### Calculated volume per atom and density of crystals of the WC type

For 6 crystals of the WC type, the volume per atom and density were calculated with BLYP+D4 using VASP 6.6.1, and the results are collected below. The mean atomic mass is not a calculated result but follows from the chemical formula.

```
crystal	volume per atom (Å³)	mean atomic mass (u)	density (g/cm³)
WC	10.56	97.9	15.4
TaN	11.03	97.5	14.7
PbS	27.28	119.6	7.3
GaN	10.06	41.9	6.9
FeO	9.79	35.9	6.1
AlSn	25.03	72.8	4.8
```

- In most cases, the higher the density, the higher the mean atomic mass.
- Compared with PbS, WC has a higher density (15.4 g/cm³ versus 7.3 g/cm³) and yet a lower mean atomic mass (97.9 u versus 119.6 u).
- Although the atoms of PbS are heavier, its density is below that of WC. Its volume per atom of 27.28 Å³, compared with 10.56 Å³ for WC, accounts for this.